## Crystals of two elements: density, transverse speed of sound, bulk modulus and longitudinal speed of sound

The table below lists the density, transverse speed of sound, bulk modulus and longitudinal speed of sound of 7 crystals of two elements, calculated with PET-OMat-S in UPET.

| crystal | structure | density (g/cm³) | transverse speed of sound (km/s) | bulk modulus (GPa) | longitudinal speed of sound (km/s) |
|---|---|---|---|---|---|
| Cu4Ru | R-3m | 9.532 | 2.60 | 163.9 | 5.1 |
| CoAg | WC type | 9.518 | 2.13 | 124.8 | 4.4 |
| Ni3Ge | Cu3Au type | 9.090 | 3.11 | 189.8 | 5.8 |
| CsBi2 | cubic Laves | 7.694 | 1.33 | 30.3 | 2.5 |
| PdP2 | Pa-3 | 5.854 | 3.67 | 139.6 | 6.5 |
| CoSi2 | fluorite | 4.973 | 4.01 | 177.8 | 7.6 |
| SiC | wurtzite | 3.170 | 7.67 | 208.8 | 12.0 |

The table suggests that the transverse speed of sound generally follows the bulk modulus: crystals whose bulk modulus is higher mostly have a transverse speed of sound that is higher too. The tendency does not hold for Cu4Ru and PdP2. With a higher bulk modulus (163.9 GPa against 139.6 GPa), Cu4Ru still has a lower transverse speed of sound (2.60 km/s against 3.67 km/s). In the table, SiC has the highest bulk modulus and CsBi2 the lowest, with values of 208.8 GPa and 30.3 GPa respectively.